### Calculated density, minimum direct gap and volume per atom, crystals of space group P-4m2

For 17 crystals of space group P-4m2 I ran PBE calculations in ABINIT. The table gives the resulting density, minimum direct gap and volume per atom. The mean atomic mass follows from the formula alone.

| crystal | mean atomic mass (u) | density (g/cm³) | minimum direct gap (eV) | volume per atom (Å³) |
|---|---|---|---|---|
| Zr3HfSe8 | 90.3 | 6.20 | 0.382 | 24.193 |
| ZnCdTe2 | 108.2 | 5.48 | 0.713 | 32.794 |
| Zr3HfO8 | 48.3 | 6.98 | 4.129 | 11.506 |
| AlBAs2 | 46.9 | 4.21 | 0.726 | 18.495 |
| ZrTiO4 | 33.8 | 5.19 | 2.465 | 10.833 |
| HfTiO4 | 48.4 | 7.49 | 2.485 | 10.724 |
| Hf3SnO8 | 65.2 | 9.46 | 2.485 | 11.443 |
| AlBN2 | 16.5 | 3.33 | 3.080 | 8.191 |
| MgZnO2 | 30.4 | 4.13 | 1.946 | 12.224 |
| InAgS2 | 71.7 | 4.72 | 0.173 | 25.222 |
| Ga2AsP | 61.3 | 4.57 | 0.794 | 22.263 |
| TaAlO4 | 45.3 | 7.49 | 3.071 | 10.045 |
| InAlSb2 | 96.3 | 4.83 | 0.263 | 33.096 |
| ZrGeO4 | 38.0 | 5.73 | 1.009 | 11.002 |
| GaAlAs2 | 61.6 | 4.33 | 0.852 | 23.640 |
| ZrHf3O8 | 62.9 | 9.23 | 4.364 | 11.312 |
| ZnPbTe2 | 131.9 | 5.73 | 1.272 | 38.239 |

The volume per atom is largest for ZnPbTe2, with 38.239 Å³, and smallest for AlBN2, with 8.191 Å³. Where the volume per atom is larger, the mean atomic mass is mostly higher as well. One exception: MgZnO2 has a larger volume per atom than HfTiO4, 12.224 Å³ against 10.724 Å³, but its mean atomic mass is lower, 30.4 u against 48.4 u. I split the table: 8 crystals contain oxygen, with a mean volume per atom of 11.136 Å³. The rest have a mean of 25.126 Å³.